Results for crystals of space group Cmmm: volume per atom and density

The table below lists the volume per atom and density of 17 crystals of space group Cmmm, which I calculated with r2SCAN in the unnamed code. The column with the mean atomic mass needs no calculation, since the formula already fixes it.

```json
[
  {"crystal": "Mg7ZnO8", "mean atomic mass (u)": 22.72, "volume per atom (Å³)": 9.35, "density (g/cm³)": 4.0},
  {"crystal": "YAl3N4", "mean atomic mass (u)": 28.23, "volume per atom (Å³)": 9.96, "density (g/cm³)": 4.7},
  {"crystal": "ZrSiO4", "mean atomic mass (u)": 30.55, "volume per atom (Å³)": 10.29, "density (g/cm³)": 4.9},
  {"crystal": "FeNiF4", "mean atomic mass (u)": 31.75, "volume per atom (Å³)": 11.52, "density (g/cm³)": 4.6},
  {"crystal": "GaMoO4", "mean atomic mass (u)": 38.28, "volume per atom (Å³)": 10.42, "density (g/cm³)": 6.1},
  {"crystal": "Cd2NiH4", "mean atomic mass (u)": 41.08, "volume per atom (Å³)": 10.26, "density (g/cm³)": 6.7},
  {"crystal": "BaCu3O4", "mean atomic mass (u)": 49.00, "volume per atom (Å³)": 14.94, "density (g/cm³)": 5.4},
  {"crystal": "Nb3WO8", "mean atomic mass (u)": 49.21, "volume per atom (Å³)": 11.62, "density (g/cm³)": 7.0},
  {"crystal": "BaSr2Zr2SnO9", "mean atomic mass (u)": 50.51, "volume per atom (Å³)": 14.18, "density (g/cm³)": 5.9},
  {"crystal": "Al6Co2RhRu3", "mean atomic mass (u)": 57.16, "volume per atom (Å³)": 12.66, "density (g/cm³)": 7.5},
  {"crystal": "NbBiO4", "mean atomic mass (u)": 60.98, "volume per atom (Å³)": 14.12, "density (g/cm³)": 7.2},
  {"crystal": "Ta2O5", "mean atomic mass (u)": 63.13, "volume per atom (Å³)": 13.78, "density (g/cm³)": 7.6},
  {"crystal": "V5Ir", "mean atomic mass (u)": 74.49, "volume per atom (Å³)": 13.24, "density (g/cm³)": 9.3},
  {"crystal": "NbAsSe4", "mean atomic mass (u)": 80.62, "volume per atom (Å³)": 24.69, "density (g/cm³)": 5.4},
  {"crystal": "In3Ni2Ag", "mean atomic mass (u)": 94.95, "volume per atom (Å³)": 18.73, "density (g/cm³)": 8.4},
  {"crystal": "VIr", "mean atomic mass (u)": 121.58, "volume per atom (Å³)": 13.57, "density (g/cm³)": 14.9},
  {"crystal": "Ta2Ag", "mean atomic mass (u)": 156.59, "volume per atom (Å³)": 17.62, "density (g/cm³)": 14.8}
]
```

If we sort the table by volume per atom, Mg7ZnO8 comes at one end with 9.35 Å³ and NbAsSe4 at the other with 24.69 Å³. As a rough rule, the larger the volume per atom, the higher the mean atomic mass, with some exceptions. Not every pair fits. For BaCu3O4 and V5Ir the volume per atom is 14.94 Å³ and 13.24 Å³, the mean atomic mass 49.00 u and 74.49 u, so BaCu3O4 has the lower mean atomic mass in spite of its larger volume per atom. Likewise, BaSr2Zr2SnO9 has a larger volume per atom than VIr, at 14.18 Å³ compared with 13.57 Å³, while its mean atomic mass, 50.51 u, is lower than that of VIr, which is 121.58 u. If I average the volume per atom over the 3 crystals that contain niobium, I get 16.81 Å³. For the rest the mean is 12.89 Å³. With 13.78 Å³ and 13.57 Å³, Ta2O5 and VIr are almost equal in volume per atom. Their mean atomic mass, however, is 63.13 u and 121.58 u.